**On the density of states near the Fermi level, maximum atomic spin moment and degree of spin polarisation near the Fermi level of crystals of four elements**

Calculations with Quantum ESPRESSO 7.5 at the PBEsol level furnish the density of states near the Fermi level, maximum atomic spin moment and degree of spin polarisation near the Fermi level of the 15 crystals of four elements collected in the following table. Structural relaxation had been carried out in advance with LDA.

```
crystal     structure  DOS within 0.2 eV of the Fermi level (states/eV per atom)  max. spin moment of an atom (μB)  degree of spin polarisation (%)
TiMnPb2O6      P4/mmm                                                        0.1                             2.358                             94.7
La2TiMnO6       Fm-3m                                                        0.3                             1.129                             94.5
Mn2NiAuO4        Pmmm                                                        0.5                             3.825                             15.8
MnFeNi4Pt2       Pmmm                                                        0.8                             3.258                             18.6
TiIn2CoO6       P-6m2                                                        0.3                             1.032                             58.0
TiFeCoRe         P4mm                                                        1.3                             1.620                             26.4
CoNiC2O6          R-3                                                        0.4                             2.521                             99.0
TiCrCN         P4/mmm                                                        0.6                             1.605                             46.1
TiMn2AuO4        Pmmm                                                        0.2                             3.904                             64.0
FeNi4PdPt2       Pmmm                                                        1.1                             2.886                             44.9
TiFeIrRe         P4mm                                                        0.7                             1.581                             25.6
MnCoAgSn        F-43m                                                        0.8                             3.467                             38.7
Fe2CoNiB4          Pm                                                        0.5                             0.570                             60.8
La2TiVO6        Fm-3m                                                        0.4                             0.918                             24.3
FeCoC2O6          R-3                                                        0.8                             3.466                            100.0
```

No evident connection between the density of states near the Fermi level and the maximum atomic spin moment emerges from these values. The extremes of maximum atomic spin moment are found in TiMn2AuO4 (3.904 μB) and Fe2CoNiB4 (0.570 μB). If one separates the 6 crystals that contain manganese from the others, the mean maximum atomic spin moment is 2.990 μB in the first group and 1.800 μB in the second.